Calculated band gap, lattice parameter b and lattice parameter a for crystals of space group Immm that contain nitrogen

For 12 crystals of space group Immm that contain nitrogen, the band gap, lattice parameter b and lattice parameter a given here were computed at the LDA level using SIESTA.

```
crystal	band gap (eV)	b (Å)	a (Å)
Al2InN3	2.443	4.30	2.98
ScAl2N3	1.199	4.25	2.94
Sc2InN3	1.018	4.51	3.20
Sc2GaN3	0.712	4.43	3.09
Sc4InN5	0.442	4.48	3.18
Sc3Al2N5	0.433	4.35	3.01
Sc2AlN3	0.299	4.38	3.04
In3Sb2N	0.000	5.27	3.23
Nb2WCN2	0.000	4.34	3.06
Ti2MoN3	0.000	4.21	2.95
YSc2N3	0.000	4.59	3.23
ZrNb2CN2	0.000	4.46	3.15
```

The lattice parameter a rises monotonically along Sc2AlN3 3.04 Å, Sc2GaN3 3.09 Å, Sc2InN3 3.20 Å, in which only one element changes down the group. Crystals with a larger lattice parameter b tend to have a larger lattice parameter a as well, although the trend is not without exceptions.

One departure concerns ScAl2N3 and Ti2MoN3. The lattice parameter b is 4.25 Å for ScAl2N3 and 4.21 Å for Ti2MoN3, while the lattice parameter a is 2.94 Å and 2.95 Å respectively, so the lattice parameter a of ScAl2N3 is smaller despite the larger lattice parameter b. Averaged over the 4 crystals that contain aluminium, the lattice parameter a is 2.99 Å. The remaining crystals average 3.14 Å.